For 11 point defects in crystals that contain arsenic, the distance to the site's neighbours and change in volume per atom were calculated with PBEsol using GPAW, and the results are given below.

```
crystal      crystal structure                                                             defect  mean distance to neighbours (Å)  change in volume (%)
Rb2Ca2SbAs                P4mm                    25% Ba, +1.5% biaxial strain in the (001) plane                            4.017                  -0.4
GaIn3SbAs3                Pmm2                    16.7% Te, +1% biaxial strain in the (001) plane                            2.812                   3.0
GaAs                      Pa-3                                                           12.5% Ge                            2.534                   0.9
NaBeAs                P6_3/mmc                                                             25% Cd                            3.009                  -0.8
Ga3CuAs2Te2              P-4m2                                         Bi-doped, cell of 32 atoms                            2.666                   2.0
Ga3Sb2As                    Pm                                         Sn-doped, cell of 24 atoms                            2.790                   2.8
GaInSbAs                  Pmm2                  12.5% Cd, −1.5% biaxial strain in the (001) plane                            2.674                   0.6
In2Pt8As                P4/mmm                                                           12.5% Ag                            2.843                   0.9
AlAs               zinc blende                                         Cu-doped, cell of 32 atoms                            2.372                  -0.8
Ga3In2As5                  R3m                                         Pb-doped, cell of 30 atoms                            2.713                   1.5
ZnGeAs2                  I-42d  Si-doped, +3% biaxial strain in the (001) plane, cell of 32 atoms                            2.409                  -0.3
```

Rb2Ca2SbAs with 25% Ba has the largest distance to the site's neighbours, 4.017 Å, while Cu-doped AlAs has the smallest, 2.372 Å. No clear connection between the change in volume per atom and the distance to the site's neighbours appears in these data.